**Crystals of space group R-3: band gap and density**

Here we look at 10 crystals of space group R-3. The table shows their band gap and density. We calculated these values with r2SCAN, using GPAW.

| crystal | band gap (eV) | density (g/cm³) |
|---|---|---|
| TlMo6Te8 | 0.0 | 7.6 |
| ScInO3 | 3.9 | 5.7 |
| SrSnB2O6 | 4.7 | 4.5 |
| PdPt3As8 | 0.0 | 9.9 |
| Mg3WO6 | 3.8 | 5.4 |
| ZnCdC2O6 | 4.0 | 4.8 |
| W6Mo | 0.0 | 17.9 |
| Na3YCl6 | 5.9 | 2.3 |
| NaSc2FeO6 | 1.4 | 3.8 |
| NiSnO3 | 1.9 | 6.8 |

A pattern appears when we sort by density. As the density becomes higher, the band gap mostly becomes smaller. Some crystals may break the pattern. Here is one exception. The density of ScInO3 is 5.7 g/cm³, and that of NaSc2FeO6 is 3.8 g/cm³. So ScInO3 has the higher density. But the band gap of ScInO3 is larger: 3.9 eV, compared with 1.4 eV for NaSc2FeO6. Let us start with the density. W6Mo has the highest density in the table, at 17.9 g/cm³. Na3YCl6 has the lowest, at 2.3 g/cm³.